The following table contains the calculated change in volume per atom and distance to the site's neighbours for 9 point defects in crystals that contain ruthenium. All values were obtained with r2SCAN+rVV10 in VASP.

\begin{tabular}{lrrrr}
\hline
crystal & crystal structure & defect & change in volume (\%) & mean distance to neighbours (Å) \\
\hline
RuBr3 & P6\_3/mcm & Te-doped, cell of 24 atoms & -0.1 & 2.509 \\
RuSb2 & Pnnm & Bi-doped, cell of 24 atoms & 0.7 & 2.921 \\
Ti2Al2RhRu3 & P4/mmm & Mn-doped, cell of 32 atoms & -0.8 & 2.803 \\
RhRu7 & P-6m2 & 14.3\% Mn & -2.5 & 2.598 \\
Al6CoRhRu4 & P4mm & 16.7\% Ga & 0.3 & 2.723 \\
LaRu3B2 & P6/mmm & Cl-doped, cell of 36 atoms & 1.9 & 2.329 \\
IrRuBr6 & P-31m & S-doped, cell of 24 atoms & 0.2 & 2.184 \\
CoNiRu & P3m1 & 25\% Au & 2.9 & 2.627 \\
RuAs2 & Pnnm & Si-doped, cell of 24 atoms & -0.3 & 2.447 \\
\hline
\end{tabular}

No clear relation between the distance to the site's neighbours and the change in volume per atom was found in this table.